### Computed maximum atomic spin moment and maximum gap near the Fermi level for a set of point defects in crystals that contain oxygen

Each row of the table is one of 9 point defects in crystals that contain oxygen, with its maximum atomic spin moment and maximum gap near the Fermi level as obtained from HLE17 calculations in VASP 6.6.1. Before these calculations, the structures had been relaxed with a different method, r2SCAN.

| crystal | crystal structure | defect | max. spin moment of an atom (μB) | max. gap near the Fermi level (eV) |
|---|---|---|---|---|
| Cu2O | Pn-3m | Sb-doped, cell of 24 atoms | 0.473 | 0.23 |
| Ag3SeNO3 | R3c | P-doped, cell of 32 atoms | 0.384 | 1.07 |
| LaCuO2 | R-3m | 25% Cd | 0.188 | 1.71 |
| SrO2 | Cmcm | La-doped, cell of 36 atoms | 0.462 | 2.13 |
| YCuO2 | R-3m | Co-doped, cell of 28 atoms | 1.973 | 2.25 |
| Ca2SnO4 | Pbam | C-doped, cell of 56 atoms | 0.934 | 2.49 |
| Sr2NbAlO6 | Fm-3m | Ge-doped, cell of 40 atoms | 0.237 | 3.03 |
| CaWO4 | I4_1/a | 25% Bi | 0.479 | 3.45 |
| SiO2 | rutile | 6.25% H | 0.238 | 4.01 |

The maximum gap near the Fermi level ranges from 0.23 eV for Sb-doped Cu2O to 4.01 eV for SiO2 with 6.25% H. There is no clear connection here between the maximum atomic spin moment and the maximum gap near the Fermi level. Compare Sb-doped Cu2O and CaWO4 with 25% Bi: the maximum atomic spin moment is nearly equal (0.473 μB and 0.479 μB), yet the maximum gap near the Fermi level differs clearly (0.23 eV and 3.45 eV).